For 7 crystals that contain silicon, the volume per atom and elastic constant C33 were calculated with r2SCAN+D3(BJ) using the unnamed plane-wave code. The results are given in the table below.

```
crystal,structure,volume per atom (Å³),C33 (GPa)
ScSiTe3,P-31m,30.49,28.07
ScSiSe3,P-31m,24.26,32.79
SiSe2,CdI2 type,21.50,33.09
SiS2,P4_2/nmc,20.78,29.79
SiS2,CdI2 type,18.11,34.99
MoSiSn,P3_212,16.17,352.80
SiO2,CdI2 type,9.34,45.42
```

On the whole, the elastic constant C33 and the volume per atom moved in opposite directions: crystals whose elastic constant C33 was higher mostly had a smaller volume per atom. The trend was broken by ScSiSe3 and SiS2 (P4_2/nmc): although the elastic constant C33 was higher for ScSiSe3 (32.79 GPa) than for SiS2 (P4_2/nmc) (29.79 GPa), the volume per atom of ScSiSe3 was larger, at 24.26 Å³ against 20.78 Å³. The series SiO2 45.42 GPa, SiS2 (CdI2 type) 34.99 GPa, SiSe2 33.09 GPa differed only in one element, taken from successive rows of the same group, and the elastic constant C33 declined monotonically. With 352.80 GPa, MoSiSn showed the highest elastic constant C33 of all entries. At the other end, the elastic constant C33 of ScSiTe3 was 28.07 GPa.